For 12 crystals of two elements, the density of states near the Fermi level, mean nearest-neighbour distance and density were calculated with PBE in SIESTA 5.4.2. The results are listed in the table below.

| crystal | structure | DOS within 0.2 eV of the Fermi level (states/eV per atom) | mean nearest-neighbour distance (Å) | density (g/cm³) |
|---|---|---|---|---|
| IrRu | CsCl type | 1.752 | 2.68 | 16.503 |
| InIr | CsCl type | 0.612 | 2.82 | 14.723 |
| Ta2Mo | P-3m1 | 0.951 | 2.78 | 14.582 |
| TaV | CsCl type | 1.732 | 2.75 | 12.037 |
| TaSi2 | P6_422 | 0.365 | 2.59 | 8.917 |
| NiMo2 | fluorite | 1.343 | 2.49 | 8.761 |
| Al2W | Cmmm | 0.600 | 2.70 | 8.550 |
| MgPb | Pmma | 0.427 | 3.24 | 7.160 |
| NiB | NiAs type | 0.570 | 1.94 | 6.709 |
| TiC | rock salt | 0.150 | 2.17 | 4.868 |
| Na3Ag2 | P4/mmm | 0.282 | 3.15 | 3.772 |
| Li5Bi | R32 | 0.396 | 2.97 | 3.384 |

Of the crystals listed, IrRu has the highest density of states near the Fermi level, 1.752 states/eV per atom, and TiC has the lowest, 0.150 states/eV per atom. There is a general tendency for the density to be higher where the density of states near the Fermi level is higher. The tendency does not hold for NiB and TaSi2. The density of states near the Fermi level of NiB, 0.570 states/eV per atom, is higher than that of TaSi2, 0.365 states/eV per atom, but its density, 6.709 g/cm³, is lower than the 8.917 g/cm³ of TaSi2.